Here are the calculated minimum direct gaps of 9 crystals of space group P-6m2. Method: HSE06, run in the unnamed plane-wave code. Geometries were taken from an earlier relaxation with PBEsol. Unlike the other columns, the mean atomic mass follows directly from the formula.

```
crystal     minimum direct gap (eV)  mean atomic mass (u)
La2BeAs2Te                     2.18                 94.05
ScZn2Te3Cl                     1.20                 84.85
Y2BeAs2Te                      2.20                 77.38
NaBiS2                         2.50                 74.02
HfGaP2F                        0.43                 65.83
Lu2Cl3F3                       5.99                 64.16
Y2Cl3F3                        5.75                 42.64
Sc2Cl3F3                       3.77                 31.66
Sc5GaN6                        2.64                 31.55
```

In minimum direct gap, HfGaP2F sits at the bottom with 0.43 eV. Lu2Cl3F3 sits at the top with 5.99 eV. Crystals with a larger minimum direct gap mostly have a lower mean atomic mass. Compare Lu2Cl3F3 and Sc5GaN6. Lu2Cl3F3 has a larger minimum direct gap (5.99 eV, against 2.64 eV for Sc5GaN6), but a higher mean atomic mass (64.16 u, against 31.55 u). The mean minimum direct gap is 4.18 eV for the 4 crystals that contain chlorine and 1.99 eV for the rest.